**Change in volume per atom, maximum atomic spin moment, distance to the site's neighbours and maximum gap near the Fermi level for a set of point defects in crystals that contain yttrium**

We report here the change in volume per atom, maximum atomic spin moment, distance to the site's neighbours and maximum gap near the Fermi level of 7 point defects in crystals that contain yttrium. Each value comes from an r2SCAN calculation run in VASP 6.6.1.

```
crystal   crystal structure                      defect  change in volume (%)  max. spin moment of an atom (μB)  mean distance to neighbours (Å)  max. gap near the Fermi level (eV)
Y2TaNbO8                 C2  Hf-doped, cell of 24 atoms                  -3.2                             0.730                             2.22                                3.28
Y4MgZnS8              F-43m                     6.25% P                   0.5                             0.330                             2.36                                0.38
YAsO4                I4_1/a  Ca-doped, cell of 24 atoms                   1.3                             0.082                             2.42                                4.64
LuYTa2O8                 C2                     12.5% N                   1.6                             0.532                             2.01                                2.58
LaYP2O8               I-4m2                      25% Ge                   3.2                             0.121                             1.75                                5.59
YAl3O6                   R3                    16.7% Ge                   6.9                             0.347                             2.17                                2.30
Cs2NaYF6              Fm-3m                     16.7% S                  13.6                             0.551                             2.72                                4.28
```

No clear connection between the maximum atomic spin moment and the distance to the site's neighbours can be seen in these data.